### The band gaps of crystals of space group Fm-3m that contain oxygen as calculated

Using GPAW with WC, the band gaps were calculated for 6 crystals of space group Fm-3m that contain oxygen, and the table below presents them side by side. It should be kept in mind that the geometries come from a prior relaxation with PBE. Mean atomic mass is included for comparison, but it comes from the formula and not from the calculations.

```
crystal    mean atomic mass (u)  band gap (eV)
BaSrTi2O6                  41.7           1.75
Ba2ZrTiO6                  51.0           2.26
BaTi2PbO6                  53.6           1.82
TaSn2BiO6                  72.3           0.31
Ba2TaBiO6                  76.1           2.57
TaPb2BiO6                  90.0           0.60
```

Knowing the band gap of a crystal in this table tells us little about its mean atomic mass, since the two are not related in any evident way. Grouping the table in two, the 3 crystals that contain titanium reach a mean band gap of 1.94 eV, and the other crystals one of 1.16 eV.